For 14 crystals that contain oxygen, the mean nearest-neighbour distance and formation energy were calculated with SevenNet-0+D3(BJ). The calculations were performed with SevenNet, and the results are collected in the table. The mean atomic mass is not a calculated quantity. It follows directly from the chemical formula.

| crystal | structure | mean nearest-neighbour distance (Å) | formation energy (eV/atom) | mean atomic mass (u) |
|---|---|---|---|---|
| BaSrTl4O4 | P2/m | 2.593 | -1.4945 | 111 |
| RbAgO | I4/mmm | 2.324 | -0.7900 | 70 |
| KTaO2 | P6_3/mmc | 2.284 | -2.1894 | 63 |
| PbO | Pmn2_1 | 2.256 | -1.1626 | 112 |
| ZnO | rock salt | 2.151 | -1.3919 | 41 |
| Sr2ScTaO6 | P4/mmm | 2.140 | -3.2748 | 50 |
| La2TaAlO7 | Cmmm | 2.124 | -2.8757 | 54 |
| ZrSn2PbO8 | Cmm2 | 2.097 | -1.9507 | 55 |
| KNbSb2O6 | P4mm | 2.088 | -1.7084 | 47 |
| Mg8ZnCdO10 | C2/m | 2.083 | -2.5184 | 27 |
| GaIn3O6 | R-3 | 2.070 | -1.7166 | 51 |
| LaY3Al4O12 | Im-3m | 2.009 | -3.3735 | 35 |
| AlGaO3 | Cm | 1.831 | -2.5289 | 29 |
| SiCO4 | P6_3mc | 1.414 | -1.7365 | 17 |

Where the mean atomic mass is higher, the mean nearest-neighbour distance is mostly larger too. This trend is not followed by ZrSn2PbO8 and ZnO. For ZrSn2PbO8, the mean atomic mass is 55 u and the mean nearest-neighbour distance is 2.097 Å, while for ZnO they are 41 u and 2.151 Å. Thus the mean atomic mass of ZrSn2PbO8 is higher, but its mean nearest-neighbour distance is smaller. The mean nearest-neighbour distance ranges from 1.414 Å for SiCO4 to 2.593 Å for BaSrTl4O4.